### Distance to the site's neighbours, maximum atomic spin moment and change in volume per atom of point defects in crystals that contain germanium

Below are distance to the site's neighbours, maximum atomic spin moment and change in volume per atom of 9 point defects in crystals that contain germanium, calculated with PBE using VASP 6.6.1.

| crystal | crystal structure | defect | mean distance to neighbours (Å) | max. spin moment of an atom (μB) | change in volume (%) |
|---|---|---|---|---|---|
| Zr2SiGeO8 | I-4 | Y-doped, cell of 24 atoms | 2.337 | 0.074 | 2.75 |
| Si3GeO8 | C2 | Ga-doped, cell of 24 atoms | 1.832 | 0.135 | 2.69 |
| ZrHfGe2O8 | I-4 | Bi-doped, cell of 24 atoms | 2.124 | 0.175 | 5.74 |
| Si2GeO6 | C2 | 25% Al | 1.748 | 0.213 | 6.15 |
| Mg2GeSnN4 | Pc | 6.25% C | 2.153 | 0.338 | 1.00 |
| Si3Ge3N8 | Pm | 6.25% C | 1.840 | 0.356 | 1.36 |
| KNaGeF6 | F-43m | 16.7% O | 1.863 | 0.730 | 2.04 |
| Mn3Co3Ge2 | Amm2 | 12.5% Zn | 2.571 | 2.006 | 0.32 |
| EuZn2Ge2 | P4/nmm | 12.5% Cu | 2.543 | 6.533 | -1.32 |

On the whole, change in volume per atom runs against maximum atomic spin moment: where the maximum atomic spin moment is larger, the change in volume per atom tends to be smaller. Si2GeO6 with 25% Al and Y-doped Zr2SiGeO8 go against this: Si2GeO6 with 25% Al has the larger maximum atomic spin moment of the two (0.213 μB against 0.074 μB), yet its change in volume per atom is larger, 6.15 % against 2.75 %. For the 4 entries that contain oxygen, the mean maximum atomic spin moment comes to 0.149 μB, while the rest come to 1.993 μB. Maximum atomic spin moment ranges from 0.074 μB for Y-doped Zr2SiGeO8 up to 6.533 μB for EuZn2Ge2 with 12.5% Cu.